## Electron affinity, ionisation energy, band gap and mean nearest-neighbour distance of films that contain magnesium, calculated values

The table below gives the electron affinity, ionisation energy, band gap and mean nearest-neighbour distance of 8 films that contain magnesium, as calculated with PBEsol in VASP 6.6.1.

```
crystal,crystal structure,film,electron affinity (eV),ionisation energy (eV),band gap (eV),mean nearest-neighbour distance (Å)
MgCu2O3(100),Pmmn,8.0 Å,4.38,4.6,0.2,1.89
MgSnAs2(110),I-42d,6.5 Å,4.69,5.1,0.4,2.58
Mg3BN3(110),P4/mmm,6.5 Å,3.35,3.9,0.6,1.75
MgHg2Te3(100),I-4m2,6.9 Å,4.02,5.1,1.1,2.77
Mg2ZnHgSe4(010),Cm,10.5 Å,4.23,5.9,1.7,2.49
Mg3TeSeS(100),Imm2,8.5 Å,3.45,5.6,2.1,2.51
Mg4TeSe3(010),Cm,6.4 Å,3.35,5.8,2.4,2.55
MgO(10-10),–,"14 Å, Mg at the surface",2.59,5.5,2.9,1.94
```

The values of band gap lie between 0.2 eV, found for MgCu2O3(100), and 2.9 eV, found for MgO(10-10). Taken as a whole, the table shows a smaller electron affinity for crystals whose band gap is larger. The tendency does not hold for Mg2ZnHgSe4(010) and Mg3BN3(110). With a band gap of 1.7 eV, Mg2ZnHgSe4(010) lies above Mg3BN3(110) at 0.6 eV, yet the electron affinity of Mg2ZnHgSe4(010) is larger, with 4.23 eV against 3.35 eV. Taking separately the 3 crystals that contain selenium, one obtains a mean band gap of 2.1 eV. The remaining crystals give 1.0 eV.